Computed minimum direct gap and effective electron mass for crystals that contain indium

The minimum direct gap and effective electron mass of 10 crystals that contain indium are given below. Each value is a calculated result. The calculations used rev-vdW-DF2 in VASP.

```
crystal,structure,minimum direct gap (eV),electron mass (mₑ)
AlIn7Se8,Cm,0.4,0.08
Ga3InSe4,P3m1,0.4,0.08
In2TeSe,C2/m,0.5,0.13
In2Te5,Cmc2_1,0.8,0.23
Al3InB2N6,Cm,1.0,0.45
In2IBr,Amm2,1.2,0.22
In2BrCl,Amm2,1.4,0.24
NaInBrCl,Amm2,1.9,0.41
In2B3N5,Fmm2,2.5,0.56
InB2N3,Fmm2,3.0,0.41
```

The mean minimum direct gap is 0.4 eV for the 3 crystals that contain selenium. It is 1.7 eV for the others. Crystals with a larger minimum direct gap mostly have a larger effective electron mass as well. This is a tendency, not a strict rule. In2BrCl and Al3InB2N6 go against this tendency. In2BrCl has the larger minimum direct gap, 1.4 eV against 1.0 eV. Yet its effective electron mass is smaller, 0.24 mₑ against 0.45 mₑ.